Using SIESTA at the AM05 level, we have calculated the band gaps of 13 crystals of space group Imm2, and the table below sets them side by side. All crystal structures had first been relaxed with r2SCAN, and the calculations were then carried out on those structures. Only the mean atomic mass stands apart from the calculated values, because it is determined by the formula.

<table>
<tr><th>crystal</th><th>band gap (eV)</th><th>mean atomic mass (u)</th></tr>
<tr><td>Sc8Te3Se5</td><td>0.000</td><td>71.08</td></tr>
<tr><td>Si4GeC</td><td>0.000</td><td>32.83</td></tr>
<tr><td>GaIn2Sb3</td><td>0.000</td><td>110.77</td></tr>
<tr><td>TaNbN2</td><td>0.000</td><td>75.47</td></tr>
<tr><td>Ge3C</td><td>0.000</td><td>57.48</td></tr>
<tr><td>WMoN2</td><td>0.000</td><td>76.95</td></tr>
<tr><td>YScAlN3</td><td>0.416</td><td>33.81</td></tr>
<tr><td>YScBN3</td><td>0.763</td><td>31.12</td></tr>
<tr><td>YScGaN3</td><td>0.804</td><td>40.93</td></tr>
<tr><td>Al4Ag3AuO8</td><td>0.887</td><td>47.28</td></tr>
<tr><td>Al4GaSb5</td><td>1.031</td><td>78.65</td></tr>
<tr><td>YScInN3</td><td>1.084</td><td>48.45</td></tr>
<tr><td>ZrSnPb2O6</td><td>2.713</td><td>72.03</td></tr>
</table>

Consider YScBN3 0.763 eV, YScAlN3 0.416 eV, YScGaN3 0.804 eV, YScInN3 1.084 eV. Here one element moves down its group of the periodic table, and the band gap goes up at some steps and down at others. In this table, the band gap and the mean atomic mass show no clear relation to each other.

With AM05, the calculated band gaps are usually smaller than those obtained in measurements.